### Crystals of space group P6/mmm, with calculated volume per atom and elastic constant C11

The volume per atom and elastic constant C11 listed here for 13 crystals of space group P6/mmm are calculated values. We obtained them with SevenNet-l3i5 in SevenNet.

| crystal | volume per atom (Å³) | C11 (GPa) |
|---|---|---|
| TiB2 | 8.6 | 556.1 |
| HfB2 | 10.0 | 484.4 |
| NbMoB4 | 9.1 | 454.6 |
| ZrIr3B2 | 13.2 | 377.5 |
| ZrRu3B2 | 12.8 | 342.0 |
| WO3 | 15.7 | 338.2 |
| MoO3 | 15.5 | 296.9 |
| MgCo6Si6 | 12.0 | 270.6 |
| AgRu3Si2 | 15.9 | 224.2 |
| IrPb | 22.1 | 195.8 |
| Ni3CuSn2 | 16.5 | 154.4 |
| SrHfCu10 | 14.8 | 152.7 |
| InNi3Sn2 | 17.6 | 151.6 |

Across the table, a higher elastic constant C11 tends to go with a smaller volume per atom. Compare AgRu3Si2 with SrHfCu10. Although AgRu3Si2 has the higher elastic constant C11 (224.2 GPa, against 152.7 GPa), its volume per atom of 15.9 Å³ is larger than the 14.8 Å³ of SrHfCu10. Compare ZrIr3B2 with MgCo6Si6 as well: ZrIr3B2 has the higher elastic constant C11 of the two, 377.5 GPa against 270.6 GPa, and still its volume per atom, 13.2 Å³, is larger than the 12.0 Å³ found for MgCo6Si6. The mean elastic constant C11 is 442.9 GPa among the 5 crystals that contain boron and 223.1 GPa among the others.